Using PySCF 2.15.1 with revPBE, the band gaps of 11 crystals of space group P3m1 that contain nitrogen were calculated, and they are listed in the following table. The calculations used crystal structures that had been relaxed beforehand with PBE. The mean atomic mass in the table is not a calculated result but follows directly from the formula.

```
crystal    mean atomic mass (u)  band gap (eV)
Ga2PN                     46.11           0.00
AlGaPN                    35.42           0.00
GaInAsN                   68.37           0.00
AlGaSbN                   58.12           0.00
AlGaAsN                   46.41           0.00
YScGaN3                   40.93           0.89
ScGaInN3                  45.25           0.98
Al2InBN4                  29.45           1.25
Al2GaInN4                 36.82           1.26
YAl2InN4                  39.21           1.49
ScAl2InN4                 33.72           1.71
```

With a mean atomic mass of 46.11 u, Ga2PN is very close to ScGaInN3 (45.25 u), but its band gap of 0.00 eV differs clearly from the 0.98 eV of ScGaInN3. As a tendency, the band gap decreases as the mean atomic mass increases, so crystals with a higher mean atomic mass mostly show a smaller band gap. An exception is ScGaInN3, whose mean atomic mass of 45.25 u is higher than that of AlGaPN (35.42 u), while its band gap, 0.98 eV, is larger than that of AlGaPN, 0.00 eV. On average, the band gap is 0.39 eV for the 8 crystals that contain gallium and 1.48 eV for the rest.

Compared with measurements, band gaps from revPBE are usually too small. Calculations of this kind cannot tell whether every crystal in this list can actually be made. Some are known only on paper.